# Films that contain nickel and their calculated density of states near the Fermi level, mean nearest-neighbour distance and work function

The table below lists the density of states near the Fermi level, mean nearest-neighbour distance and work function of 10 films that contain nickel, all calculated with BLYP in SIESTA.

| crystal | film | DOS within 0.2 eV of the Fermi level (states/eV per atom) | mean nearest-neighbour distance (Å) | work function (eV) |
|---|---|---|---|---|
| Ni2Au3(111) | 12 Å, Ni at the surface | 1.7 | 2.755 | 4.33 |
| AlNiCu3(001) | 11 Å, Al at the surface | 0.4 | 2.537 | 3.83 |
| ZnNi2Hg(110) | 8 Å, Hg at the surface | 0.6 | 2.532 | 3.51 |
| NiCu3Ag(001) | 11 Å, Ag at the surface | 0.5 | 2.526 | 3.77 |
| MnZnNi2(110) | 8 Å, Mn at the surface | 0.6 | 2.515 | 3.93 |
| NiCu4(001) | 11 Å, Cu at the surface | 0.5 | 2.510 | 4.05 |
| ZnNi(110) | 8 Å, Zn at the surface | 0.5 | 2.504 | 3.83 |
| CoNi2(0001) | 12 Å, Ni at the surface | 1.3 | 2.452 | 4.46 |
| CoNiCu(0001) | 12 Å, Cu at the surface | 1.1 | 2.452 | 4.74 |
| FeCoNi(0001) | 12 Å, Fe at the surface | 1.4 | 2.452 | 4.59 |

On the whole, the work function is larger where the density of states near the Fermi level is higher. Ni2Au3(111) and CoNiCu(0001) go against this trend. Ni2Au3(111) has the higher density of states near the Fermi level of the two (1.7 states/eV per atom against 1.1 states/eV per atom), yet its work function, 4.33 eV, is smaller than that of CoNiCu(0001), 4.74 eV. Of the crystals listed, CoNiCu(0001) has the largest work function, 4.74 eV, and ZnNi2Hg(110) the smallest, 3.51 eV. Averaged over the 3 crystals that contain cobalt, the work function is 4.60 eV. For the remaining crystals the mean is 3.89 eV.